The table lists the density and mean nearest-neighbour distance of 9 crystals that contain copper, as calculated at the PBEsol level with VASP. The mean atomic mass is not a result of the calculations but follows directly from the chemical formula.

```
crystal	density (g/cm³)	mean atomic mass (u)	mean nearest-neighbour distance (Å)
Co5CuSe8 (F-43m)	7.1	71	2.293
In2CoCu (P4/mmm)	9.5	88	2.699
YVCu2Si4 (P4mm)	5.3	47	2.492
In5Cu3 (Pm)	8.0	96	2.628
NiCu7 (Fm-3m)	9.3	63	2.511
Zr2CuSe4 (spinel)	5.9	80	2.446
InCuAu2 (P3m1)	14.0	143	2.714
CuRuBC (Amm2)	8.7	47	1.879
ZnCuSe2 (R3m)	5.7	72	2.379
```

Of all entries, InCuAu2 has the largest mean nearest-neighbour distance and CuRuBC the smallest, with 2.714 Å and 1.879 Å respectively. Where the mean atomic mass is higher, the mean nearest-neighbour distance is mostly larger too. A departure from this tendency is seen for Co5CuSe8 and YVCu2Si4. Although the mean atomic mass of Co5CuSe8 (71 u) is higher than that of YVCu2Si4 (47 u), its mean nearest-neighbour distance is smaller, at 2.293 Å against 2.492 Å. For Zr2CuSe4 relative to NiCu7, too, the tendency is not observed. With 80 u against 63 u, the mean atomic mass of Zr2CuSe4 is higher, whereas its mean nearest-neighbour distance of 2.446 Å is smaller than the value of 2.511 Å found for NiCu7.